### Crystals that contain bismuth: calculated c-axis lattice thermal conductivities at 300 K

The following values of c-axis lattice thermal conductivities at 300 K for 6 crystals that contain bismuth are calculated, not measured. The calculations used PBEsol as implemented in GPAW. The mean atomic mass is not a calculated result but follows directly from the formula.

```
crystal,structure,c-axis lattice thermal conductivity at 300 K (W/(m K)),mean atomic mass (u)
TlBiS2,R-3m,1,119.4
RbBiSe2,R-3m,1,113.1
BaCaLi2Bi2,P-3m1,2,101.5
RbBiS2,R-3m,2,89.6
B2BiAs,P-4m2,83,76.4
B3BiAs2,P3m1,49,65.2
```

As a rule, though not always, a higher c-axis lattice thermal conductivity at 300 K comes with a lower mean atomic mass. B2BiAs and B3BiAs2 run against this trend. The c-axis lattice thermal conductivity at 300 K of B2BiAs is higher (83 W/(m K) versus 49 W/(m K)), while its mean atomic mass is higher (76.4 u versus 65.2 u).